The following data cover 15 crystals that contain gallium. Their band gaps were calculated with vdW-DF-cx, using VASP. The structures used had previously been relaxed with PBEsol. The mean atomic mass is not a calculated result but follows from the formula. Whether every crystal listed here can actually be made is not established by these calculations. Some are known only on paper.

```
crystal            mean atomic mass (u)  band gap (eV)
GaF3 (R-3c)                       31.68            5.1
GaAlAs2 (R3m)                     61.64            0.8
GaAlSb2 (Cm)                      85.06            0.4
Ga2O3 (R-3c)                      37.49            2.8
NbGaO4 (I-4m2)                    37.77            1.8
GaIn3AsP3 (Amm2)                  72.75            0.4
GaIn3Sb3As (Amm2)                106.80            0.0
GaInBi2 (P-4m2)                  150.63            0.0
Ga3AsP2 (Cmc2_1)                  57.67            1.0
GaSb3P4 (Cm)                      69.86            0.0
GaAlN2 (R3m)                      31.18            2.7
GaCu2BTe4 (I-4)                   89.75            0.8
Sc2GaN3 (Immm)                    33.61            0.8
GaIn2N3 (Immm)                    56.90            0.3
Ga3Fe (P4_2/mnm)                  66.25            0.4
```

The mean band gap is 0.2 eV for the 4 crystals that contain indium and 1.5 eV for the remainder. There is a general tendency for a larger band gap to be accompanied by a lower mean atomic mass. The tendency does not hold for GaCu2BTe4 and GaIn2N3. Here the crystal with the larger band gap, GaCu2BTe4 (0.8 eV against 0.3 eV), has the higher mean atomic mass (89.75 u against 56.90 u).